# Volume per atom, band gap and lattice parameter c in crystals of space group I4/mmm that contain bromine

This table gives calculated volume per atom, band gap and lattice parameter c of 7 crystals of space group I4/mmm that contain bromine. The calculations were done with rev-vdW-DF2 in CP2K. Mean atomic mass follows from the formula alone and is not a result of the calculations.

```json
[
  {"crystal": "Cs2GeSnBr2Cl4", "volume per atom (Å³)": 34.133, "band gap (eV)": 0.678, "c (Å)": 11.4542, "mean atomic mass (u)": 76},
  {"crystal": "Cs2CdSnBr2Cl4", "volume per atom (Å³)": 33.976, "band gap (eV)": 1.573, "c (Å)": 11.4382, "mean atomic mass (u)": 80},
  {"crystal": "Na2PdI2Br4", "volume per atom (Å³)": 32.006, "band gap (eV)": 0.000, "c (Å)": 8.7663, "mean atomic mass (u)": 81},
  {"crystal": "Cs2BaSnBr2Cl4", "volume per atom (Å³)": 41.376, "band gap (eV)": 3.261, "c (Å)": 12.2689, "mean atomic mass (u)": 82},
  {"crystal": "Cs2SnPbBr2Cl4", "volume per atom (Å³)": 38.134, "band gap (eV)": 1.177, "c (Å)": 11.8996, "mean atomic mass (u)": 89},
  {"crystal": "Cs2PdI2Br4", "volume per atom (Å³)": 35.696, "band gap (eV)": 0.148, "c (Å)": 9.0143, "mean atomic mass (u)": 105},
  {"crystal": "HgBr", "volume per atom (Å³)": 30.996, "band gap (eV)": 1.499, "c (Å)": 11.4260, "mean atomic mass (u)": 140}
]
```

The lattice parameter c ranges from 8.7663 Å for Na2PdI2Br4 to 12.2689 Å for Cs2BaSnBr2Cl4. In general, the volume per atom increases with the lattice parameter c, though not in every case. Cs2CdSnBr2Cl4 and Cs2PdI2Br4 go against this. Cs2CdSnBr2Cl4 has the larger lattice parameter c (11.4382 Å against 9.0143 Å), yet its volume per atom, 33.976 Å³, is smaller than that of Cs2PdI2Br4, 35.696 Å³. Averaged over the 4 crystals that contain chlorine, the lattice parameter c is 11.7652 Å. For the remaining crystals it is 9.7355 Å.